### Comparing density and mean nearest-neighbour distance among crystals that contain nickel

Here we look at 14 crystals that contain nickel. Their density and mean nearest-neighbour distance, as listed below, are results of calculations with PBEsol, performed in Quantum ESPRESSO 7.5. We should point out that the mean atomic mass is simply obtained from the formula and was not calculated.

```
crystal        structure  mean atomic mass (u)  density (g/cm³)  mean nearest-neighbour distance (Å)
HfTiNi2O6             R3                 43.97             7.02                                1.962
Mn3Ni3AsP2           P-6                 53.08             7.72                                2.268
Fe2Ni       antifluorite                 56.79             7.18                                2.339
Mn2FeNi9            Cmmm                 57.83             8.94                                2.460
Al4NiCuIr2          Cmmm                 76.83             9.94                                2.527
CoNi2AuGe4            Pm                 82.98             9.75                                2.358
Nb8Ni2SiSn          P422                 83.95             8.47                                2.551
InNi           CsCl type                 86.76             9.64                                2.686
NiCu3Pt             P3m1                 88.88            11.27                                2.393
MnFeNiPt            Pmmm                 91.14            12.41                                2.581
MnNiTe2             R-3m                 92.21             7.67                                2.682
NiTe           NiAs type                 93.15             8.64                                2.618
FeNi2Te4          spinel                 97.66             7.75                                2.445
NiAg5Sn2            Pmmn                104.43            10.17                                2.804
```

The table suggests a connection between mean nearest-neighbour distance and mean atomic mass. Crystals with a larger mean nearest-neighbour distance usually show a higher mean atomic mass as well. The trend does not hold for InNi and FeNi2Te4. Although the mean nearest-neighbour distance of InNi is larger (2.686 Å compared with 2.445 Å), its mean atomic mass of 86.76 u is lower than the 97.66 u of FeNi2Te4.